# Point defects in crystals that contain niobium, calculated distance to the site's neighbours and change in volume per atom

This memo covers 10 point defects in crystals that contain niobium. Their distance to the site's neighbours and change in volume per atom were calculated with VASP 6.6.1 using r2SCAN, and the results are tabulated below.

```json
[
  {"crystal": "NbAsO5", "crystal structure": "P4/nmm", "defect": "Ge-doped, cell of 28 atoms", "mean distance to neighbours (Å)": 1.7365, "change in volume (%)": 0.06},
  {"crystal": "ZrNbF6", "crystal structure": "Fm-3m", "defect": "Ta-doped, cell of 32 atoms", "mean distance to neighbours (Å)": 2.0301, "change in volume (%)": -1.00},
  {"crystal": "NbH2", "crystal structure": "fluorite", "defect": "F-doped, cell of 24 atoms", "mean distance to neighbours (Å)": 2.2211, "change in volume (%)": 4.86},
  {"crystal": "NbVN2", "crystal structure": "Pmm2", "defect": "12.5% Sb", "mean distance to neighbours (Å)": 2.3067, "change in volume (%)": 1.36},
  {"crystal": "NbN", "crystal structure": "WC type", "defect": "As-doped, cell of 36 atoms", "mean distance to neighbours (Å)": 2.3793, "change in volume (%)": 0.37},
  {"crystal": "NbSiAs", "crystal structure": "P4/nmm", "defect": "Ge-doped, cell of 24 atoms", "mean distance to neighbours (Å)": 2.6002, "change in volume (%)": 0.61},
  {"crystal": "TaNb5Sb6", "crystal structure": "Cm", "defect": "16.7% Si", "mean distance to neighbours (Å)": 2.6142, "change in volume (%)": -3.47},
  {"crystal": "Ta3NbC3", "crystal structure": "R3m", "defect": "16.7% Sn", "mean distance to neighbours (Å)": 2.7696, "change in volume (%)": 7.75},
  {"crystal": "Ti2NbAl9", "crystal structure": "C2/m", "defect": "Ge-doped, cell of 36 atoms", "mean distance to neighbours (Å)": 2.8225, "change in volume (%)": -0.25},
  {"crystal": "Nb3Sn", "crystal structure": "Pm-3n", "defect": "4.17% Zr", "mean distance to neighbours (Å)": 3.1227, "change in volume (%)": 0.78}
]
```

Nb3Sn with 4.17% Zr shows the largest distance to the site's neighbours in the table, at 3.1227 Å, whilst Ge-doped NbAsO5 shows the smallest, at 1.7365 Å. For this set of crystals, knowing the distance to the site's neighbours gives little guide to the change in volume per atom.